Collected here are 12 crystals that contain zirconium together with their formation energy, density, band gap and volume per atom, as calculated in GPAW with PBE. Compared with measurement, PBE usually underestimates band gaps.

```
crystal     structure  formation energy (eV/atom)  density (g/cm³)  band gap (eV)  volume per atom (Å³)
ZrAg2          I4/mmm                      -0.076              8.9           0.00                 19.15
ZrWSe5           I4mm                      -0.277              3.9           0.00                 41.17
Zr3Sn3N8         R-3m                      -0.562              6.4           1.80                 13.65
ZrNb3Si4           Pm                      -0.652              6.2           0.00                 16.04
ZrTi3Si3Ge         Pm                      -0.745              5.1           0.00                 16.00
ZrHf2TiSe8       C222                      -1.115              6.0           0.00                 26.12
ZrHfSe4        P2_1/m                      -1.261              6.9           0.64                 23.57
K2MgZrO4        F-43m                      -2.310              2.4           1.99                 22.31
ZrHfGeO6         P3m1                      -2.545              7.7           2.02                 10.52
BaZrAl2O6         R32                      -2.821              5.6           3.05                 11.22
Zr2HfSiO8       P-4m2                      -2.917              6.5           1.66                 10.95
SrZrO3           P4mm                      -3.265              5.2           3.38                 14.53
```

A mean band gap of 2.42 eV belongs to the 5 crystals that contain oxygen, and one of 0.35 eV to all the others. Crystals with a larger band gap tend to have a lower formation energy. One exception is Zr3Sn3N8, which has a larger band gap than ZrHf2TiSe8 (1.80 eV against 0.00 eV) but a higher formation energy (-0.562 eV/atom against -1.115 eV/atom).